Table of maximum atomic spin moment and mean nearest-neighbour distance for crystals that contain selenium

For 8 crystals that contain selenium, the maximum atomic spin moment and mean nearest-neighbour distance were calculated with PBE, using the unnamed code, and the results are collected in the table.

```
crystal     structure  max. spin moment of an atom (μB)  mean nearest-neighbour distance (Å)
Fe3Se4           C2/m                             1.781                               2.3925
TaVSe5             Pm                             0.931                               2.4627
MnHgSe2            Cm                             4.103                               2.5670
CaFe2Se4       spinel                             1.082                               2.5138
V4SeS7            R3m                             0.837                               2.3361
FeCuIr4Se8      F-43m                             2.996                               2.4655
MgMnSe2         P-4m2                             4.075                               2.5428
DyTlTeSe          R3m                             4.717                               3.0801
```

In most pairs of crystals, the one with the larger maximum atomic spin moment also has the larger mean nearest-neighbour distance. The tendency does not hold for Fe3Se4 compared with TaVSe5. With 1.781 μB its maximum atomic spin moment is larger than the 0.931 μB of TaVSe5, while its mean nearest-neighbour distance of 2.3925 Å is smaller than 2.4627 Å.